Calculated band gap and density of crystals that contain cadmium

The table below lists the band gap and density of 11 crystals that contain cadmium. All values were calculated with PBEsol in VASP.

| crystal | band gap (eV) | density (g/cm³) |
|---|---|---|
| Mg3CdI2N2 (Cmm2) | 0.97 | 4.40 |
| Mg3Zn2CdO6 (Pm) | 1.12 | 4.55 |
| BaCd2S3 (Cmmm) | 0.00 | 4.66 |
| Mg5Cd2Se7 (Immm) | 0.37 | 5.10 |
| Zn3Cd2O5 (I-4m2) | 0.00 | 6.18 |
| CdSnN2 (R3m) | 0.00 | 6.83 |
| Cd2NiH4 (Cmmm) | 0.00 | 6.87 |
| CdNiO2 (R-3m) | 0.00 | 7.80 |
| Cd4Sn3Pb (I-42m) | 0.00 | 8.16 |
| Cd7Sb (P4/mmm) | 0.00 | 8.54 |
| HfZnCdPd (Pmmm) | 0.00 | 11.15 |

In most cases, a larger band gap goes together with a lower density. A comparison of Mg3Zn2CdO6 with Mg3CdI2N2 runs against this tendency: Mg3Zn2CdO6 has a larger band gap (1.12 eV against 0.97 eV), and yet its density, 4.55 g/cm³, is higher than the 4.40 g/cm³ of Mg3CdI2N2.